Results for copper-doped crystals: change in volume per atom and substitution energy

Below are the change in volume per atom and substitution energy of 9 copper-doped crystals. All values were calculated with rev-vdW-DF2 using VASP 6.6.1.

```json
[
  {"crystal": "ZrSe2", "crystal structure": "CdI2 type", "defect": "Cu-doped, cell of 27 atoms", "change in volume (%)": -1.62, "substitution energy (eV)": 5.365},
  {"crystal": "Mg2CdSnO4", "crystal structure": "Pm", "defect": "Cu-doped, cell of 32 atoms", "change in volume (%)": 0.60, "substitution energy (eV)": 4.211},
  {"crystal": "MnH2O2", "crystal structure": "C2/m", "defect": "Cu-doped, cell of 30 atoms", "change in volume (%)": -1.45, "substitution energy (eV)": 1.637},
  {"crystal": "ZnSnTeSe", "crystal structure": "P3m1", "defect": "Cu-doped, cell of 32 atoms", "change in volume (%)": -0.97, "substitution energy (eV)": 1.121},
  {"crystal": "GeSb2Te2S2", "crystal structure": "R3m", "defect": "Cu-doped, cell of 28 atoms", "change in volume (%)": -0.44, "substitution energy (eV)": 0.869},
  {"crystal": "Zn3In2S6", "crystal structure": "P3m1", "defect": "Cu-doped, cell of 33 atoms", "change in volume (%)": -0.53, "substitution energy (eV)": 0.774},
  {"crystal": "PdPtSe4", "crystal structure": "P2_1/c", "defect": "Cu-doped, cell of 24 atoms", "change in volume (%)": -3.72, "substitution energy (eV)": 0.716},
  {"crystal": "Ge2Sb2Te5", "crystal structure": "P-3m1", "defect": "Cu-doped, cell of 36 atoms", "change in volume (%)": -2.19, "substitution energy (eV)": 0.496},
  {"crystal": "FeI2", "crystal structure": "CdI2 type", "defect": "Cu-doped, cell of 24 atoms", "change in volume (%)": -0.13, "substitution energy (eV)": -0.225}
]
```

For this set of crystals, change in volume per atom and substitution energy vary without any clear connection.

All defects are taken as neutral, with energies referred to atoms exchanged with the pure elements.